Calculations with PBE in VASP 6.6.1 gave the minimum direct gap, ionisation energy and electron affinity of the 8 films with (11-20) faces that contain selenium listed here. The crystal structures had been relaxed with PBEsol before these calculations.

| crystal | crystal structure | film | minimum direct gap (eV) | ionisation energy (eV) | electron affinity (eV) |
|---|---|---|---|---|---|
| SnPbSeS(11-20) | R3m | 6.3 Å | 0.66 | 4.20 | 3.887 |
| CdHgTeSe(11-20) | – | 9 Å, Se at the surface | 0.75 | 5.30 | 4.549 |
| ZnHg4Se5(11-20) | R3m | 8.5 Å | 0.76 | 5.34 | 4.587 |
| SnPbTeSe(11-20) | R3m | 8.8 Å | 0.82 | 4.54 | 3.794 |
| GeSnSeS(11-20) | R3m | 8.0 Å | 0.86 | 4.67 | 3.880 |
| CdPbSeS(11-20) | R3m | 8.2 Å | 1.68 | 4.84 | 3.548 |
| Pb2SeS(11-20) | R-3m | 4.2 Å | 1.84 | 4.75 | 3.106 |
| AlTlSeS(11-20) | R3m | 5.5 Å | 2.28 | 5.40 | 3.299 |

Crystals with a larger minimum direct gap mostly had a smaller electron affinity. ZnHg4Se5(11-20) and SnPbSeS(11-20) did not follow this tendency. ZnHg4Se5(11-20) had the larger minimum direct gap of the two (0.76 eV against 0.66 eV), but its electron affinity of 4.587 eV was larger than the 3.887 eV of SnPbSeS(11-20). The largest minimum direct gap was found for AlTlSeS(11-20), at 2.28 eV. The smallest minimum direct gap belonged to SnPbSeS(11-20), at 0.66 eV. Of the entries, 5 contain sulfur. Their mean minimum direct gap was 1.46 eV, compared with 0.78 eV for the others.